Table of volume per atom and density for crystals of space group P-3m1

Listed below are 7 crystals of space group P-3m1 with their volume per atom and density, as obtained from PBE calculations in VASP. The mean atomic mass derives from the composition alone and was not part of the calculations.

```
crystal     volume per atom (Å³)  mean atomic mass (u)  density (g/cm³)
CuAuGe2                   17.936                101.44            9.392
TaNb2C3                   11.253                 67.13            9.906
PdIr                      14.915                149.32           16.624
Al3Ni2Ru                  12.639                 49.90            6.556
GeSnSb2                   27.387                108.72            6.592
Zr3HfMo2N6                11.603                 60.68            8.683
Hg3Ru9BC2                 13.996                103.08           12.230
```

A larger volume per atom mostly goes with a higher mean atomic mass in this set. The tendency does not hold in every case. Compare Al3Ni2Ru and TaNb2C3: the former has the larger volume per atom (12.639 Å³ against 11.253 Å³), but its mean atomic mass is lower (49.90 u against 67.13 u).

PBE tends to overestimate volumes slightly relative to measurement. The densities are then slightly underestimated.